# Density and volume per atom across a set of crystals of two elements

For 15 crystals of two elements, we calculated the density and volume per atom with PET-MAD-S 1.6, running UPET. Here is what came out. We did not calculate the mean atomic mass. It is simply worked out from the formula.

\begin{tabular}{lrrr}
\hline
crystal & density (g/cm³) & mean atomic mass (u) & volume per atom (Å³) \\
\hline
Sr2Bi (I4/mmm) & 5.435 & 128.1 & 39.1 \\
In7Te10 (R32) & 5.425 & 122.3 & 37.4 \\
Ge5Sn3 (P-43m) & 5.429 & 89.9 & 27.5 \\
Si4Sn (Imma) & 3.370 & 46.2 & 22.8 \\
Al2S3 (R-3c) & 2.886 & 30.0 & 17.3 \\
Li3Al2 (R-3m) & 1.519 & 15.0 & 16.4 \\
NbP (WC type) & 6.441 & 61.9 & 16.0 \\
WMo (C2/m) & 14.619 & 139.9 & 15.9 \\
W5Ge3 (P6\_3/mcm) & 15.509 & 142.1 & 15.2 \\
La2Ni7 (R-3m) & 8.703 & 76.5 & 14.6 \\
Sb2O3 (P-3m1) & 6.882 & 58.3 & 14.1 \\
Ge3N2 (R3m) & 5.835 & 49.2 & 14.0 \\
Ru2Si3 (P-4c2) & 6.897 & 57.3 & 13.8 \\
NbNi3 (I4/mmm) & 9.267 & 67.2 & 12.0 \\
VB (rock salt) & 5.234 & 30.9 & 9.8 \\
\hline
\end{tabular}

- As a rough rule here, the higher the mean atomic mass, the higher the density.
- The trend does not hold for In7Te10 compared with Ru2Si3. With 122.3 u against 57.3 u, In7Te10 has the higher mean atomic mass, but its density of 5.425 g/cm³ is lower than that of Ru2Si3, which is 6.897 g/cm³.
- Although the atoms of In7Te10 are heavier than those of Ru2Si3, In7Te10 is less dense. Each atom in In7Te10 occupies 37.4 Å³, compared with 13.8 Å³ in Ru2Si3, and that larger volume accounts for the difference.
- A further exception is Sr2Bi compared with NbNi3. Although the mean atomic mass of Sr2Bi is higher (128.1 u versus 67.2 u), its density is lower (5.435 g/cm³ versus 9.267 g/cm³).
- In Sr2Bi the atoms are heavier than in NbNi3, but they also take up more space, 39.1 Å³ versus 12.0 Å³ per atom. Because density is mass divided by volume, this larger volume is what makes Sr2Bi the less dense one.
- None of the other crystals reaches the density of W5Ge3, which is 15.509 g/cm³, and none goes below that of Li3Al2, which is 1.519 g/cm³.